# Calculated formation energy and band gap for crystals of space group Cm

For 8 crystals of space group Cm, the formation energy and band gap were calculated with PBE using VASP 6.6.1, and the results are given below. The mean atomic mass was not a result of the calculations. It followed directly from the formula.

| crystal | formation energy (eV/atom) | band gap (eV) | mean atomic mass (u) |
|---|---|---|---|
| HfZn2SnO6 | -2.0839 | 1.715 | 52.4 |
| MnCrCd2Pt2 | 0.0594 | 0.000 | 120.3 |
| Al8Cu4AgIr3 | -0.3583 | 0.000 | 72.2 |
| SiGe3 | 0.0310 | 0.000 | 61.5 |
| Si2Ge5Sn5 | 0.0806 | 0.000 | 84.4 |
| Al2W3MoN6 | -0.4691 | 0.000 | 65.5 |
| Mg2Cd3HgTe6 | -0.5426 | 0.776 | 112.7 |
| AlGa5AsN5 | -0.3689 | 0.000 | 43.4 |

The highest formation energy was found for Si2Ge5Sn5, at 0.0806 eV/atom. The lowest formation energy belonged to HfZn2SnO6, at -2.0839 eV/atom. Crystals with a larger band gap mostly had a lower formation energy.